For 12 crystals of four elements, we calculated the density and mean nearest-neighbour distance with GFN1-xTB, using tblite, and collect the results here. Mean atomic masses come from the chemical formulas, not from the calculations. Some of these crystals exist only on paper, and calculations like these cannot tell which ones can be made.

\begin{tabular}{lrrrr}
\hline
crystal & structure & density (g/cm³) & mean atomic mass (u) & mean nearest-neighbour distance (Å) \\
\hline
HfSi4CN8 & Pm & 4.461 & 29.64 & 1.685 \\
AlB3As2N2 & Cm & 4.540 & 29.66 & 1.771 \\
Si8GeSn2C5 & P3m1 & 4.195 & 37.17 & 2.051 \\
Si7Ge4SnC4 & P3m1 & 4.002 & 40.87 & 2.101 \\
Ga2In3SbN6 & P3m1 & 6.182 & 57.48 & 2.104 \\
Al6As4PN & Pmm2 & 3.570 & 42.21 & 2.251 \\
Al3InAsP3 & Amm2 & 3.339 & 45.45 & 2.421 \\
NbWMo2S8 & P-6m2 & 5.848 & 60.43 & 2.438 \\
W3MoSe3S5 & Cm & 8.113 & 87.06 & 2.446 \\
Ga5SbAs3P & R3m & 4.891 & 72.61 & 2.491 \\
Nb5TeSeS2 & Cm & 7.880 & 81.69 & 2.559 \\
In4SbAsP2 & C2 & 5.210 & 89.74 & 2.617 \\
\hline
\end{tabular}

In this set, the mean nearest-neighbour distance is largest for In4SbAsP2 (2.617 Å) and smallest for HfSi4CN8 (1.685 Å). Crystals with a higher mean atomic mass tend to have a larger mean nearest-neighbour distance as well. Compare Ga2In3SbN6 and Al6As4PN: Ga2In3SbN6 has the higher mean atomic mass, 57.48 u against 42.21 u, yet its mean nearest-neighbour distance of 2.104 Å is smaller than the 2.251 Å found for Al6As4PN.